# Computed minimum direct gaps of crystals that contain silicon

We compute the minimum direct gaps of 11 crystals that contain silicon with PW91, using ABINIT, and collect the results in the table. The crystal structures stem from an earlier PBEsol relaxation. We derive the mean atomic mass from the formula, not from the calculations.

| crystal | structure | mean atomic mass (u) | minimum direct gap (eV) |
|---|---|---|---|
| SiGe | P6_3mc | 50 | 0.3 |
| SiGe | zinc blende | 50 | 1.7 |
| Hf3SiO8 | P2/m | 58 | 3.1 |
| SiC | P6_3mc | 20 | 3.2 |
| Si3Ge3N8 | R3 | 30 | 3.2 |
| SiC | R3m | 20 | 3.3 |
| Si5GeN8 | Pm | 23 | 4.2 |
| SiGeO4 | F-43m | 27 | 4.3 |
| TiSiO4 | F-43m | 23 | 4.4 |
| Li2Si2O5 | Ccc2 | 17 | 5.4 |
| Li2BeSiO4 | Pc | 14 | 6.4 |

The minimum direct gap ranges from 0.3 eV for SiGe (P6_3mc) to 6.4 eV for Li2BeSiO4. Where the minimum direct gap is larger, the mean atomic mass is usually lower. An exception is SiGeO4, whose minimum direct gap of 4.3 eV is larger than that of SiC (P6_3mc) (3.2 eV), while its mean atomic mass, 27 u, is higher than that of SiC (P6_3mc), 20 u. Another exception involves TiSiO4 and SiC (R3m). Although the minimum direct gap of TiSiO4 is larger (4.4 eV against 3.3 eV), the mean atomic mass of TiSiO4 is higher than that of SiC (R3m) (23 u against 20 u). The 5 crystals that contain oxygen have a mean minimum direct gap of 4.7 eV, the others one of 2.6 eV.